Worked example: maximum atomic spin moment and gap between filled and empty levels of point defects in crystals that contain strontium

The table lists the maximum atomic spin moment and gap between filled and empty levels of 6 point defects in crystals that contain strontium. All values were calculated with LDA in SIESTA. The structures used here come from an earlier relaxation with PBE.

| crystal | crystal structure | defect | max. spin moment of an atom (μB) | gap between filled and empty levels (eV) |
|---|---|---|---|---|
| BaSrTi2O6 | I4mm | 4.17% As | 0.599 | 0.29 |
| SrI2 | Pnma | Te-doped, cell of 24 atoms | 0.779 | 0.23 |
| BaSrSb4O12 | P2/m | Sb vacancy (site 2 of 2), cell of 35 atoms | 0.839 | 0.06 |
| Sr2LiCoN2 | P4_2/mnm | N vacancy, cell of 23 atoms | 1.475 | 0.00 |
| SrHfO3 | cubic perovskite | Hf vacancy, cell of 39 atoms | 0.390 | 0.00 |
| BaSr2MgGe2O8 | P-3m1 | P-doped, cell of 28 atoms | 0.602 | 0.00 |

The maximum atomic spin moment ranges from 0.390 μB for the Hf vacancy in SrHfO3 to 1.475 μB for the N vacancy in Sr2LiCoN2. In this table, knowing the maximum atomic spin moment does not tell us much about the gap between filled and empty levels.